## Computed maximum gap near the Fermi level and maximum atomic spin moment for point defects in crystals that contain chlorine

Each row is one of 13 point defects in crystals that contain chlorine, with its maximum gap near the Fermi level and maximum atomic spin moment as calculated with HSE06 in VASP 6.6.1. Before any of these calculations, the crystal structures had been relaxed with PBEsol, which is another method.

| crystal | crystal structure | defect | max. gap near the Fermi level (eV) | max. spin moment of an atom (μB) |
|---|---|---|---|---|
| Na5BrCl4 | R-3m | Cl vacancy (site 1 of 2), cell of 29 atoms | 3.486 | 0.0 |
| TiCdCl6 | – | Nb-doped, sheet, cell of 32 atoms | 2.311 | 0.7 |
| RbCl | rock salt | Cl vacancy, cell of 31 atoms | 4.910 | 0.0 |
| LiCl | rock salt | Cl vacancy, cell of 31 atoms | 4.646 | 0.0 |
| Na6ICl5 | Cmmm | Na vacancy (site 1 of 4), cell of 23 atoms | 5.197 | 0.2 |
| K2BrCl | P4/mmm | Cl vacancy, cell of 31 atoms | 4.603 | 0.0 |
| RbNiCl3 | P6_3/mmc | Cr-doped, cell of 30 atoms | 1.956 | 3.6 |
| Cr3AlCl4O4 | – | O vacancy (next to 4 Cr), sheet, cell of 23 atoms | 1.702 | 3.0 |
| Li4H8Br3ClO4 | Pm | 25% Ni | 1.589 | 0.9 |
| PbCl2 | – | 7.14% Te, sheet | 2.373 | 0.4 |
| CsLi2Cl3 | Cmcm | Cd-doped, cell of 24 atoms | 3.578 | 0.3 |
| CdHClO | P6_3mc | Ag-doped, cell of 32 atoms | 2.501 | 0.4 |
| ScTeCl | – | 8.33% Si, sheet | 1.502 | 0.2 |

On the whole, maximum gap near the Fermi level and maximum atomic spin moment pull in opposite directions, in the sense that crystals whose maximum gap near the Fermi level is larger mostly have a smaller maximum atomic spin moment. One exception is Nb-doped TiCdCl6 against ScTeCl with 8.33% Si: Nb-doped TiCdCl6 has the larger maximum gap near the Fermi level (2.311 eV against 1.502 eV), yet its maximum atomic spin moment is larger, 0.7 μB against 0.2 μB.

A further pair goes against the trend. Comparing the Na vacancy in Na6ICl5 with the Cl vacancy in Na5BrCl4, the maximum gap near the Fermi level is 5.197 eV against 3.486 eV, so the Na vacancy in Na6ICl5 has the larger maximum gap near the Fermi level, while its maximum atomic spin moment comes out larger: 0.2 μB against 0.0 μB. Of all the crystals here, the Na vacancy in Na6ICl5 gives the largest maximum gap near the Fermi level, 5.197 eV, and ScTeCl with 8.33% Si the smallest maximum gap near the Fermi level, 1.502 eV. If we take just the 3 crystals that contain oxygen, their maximum gap near the Fermi level averages 1.931 eV, against 3.456 eV for the other crystals.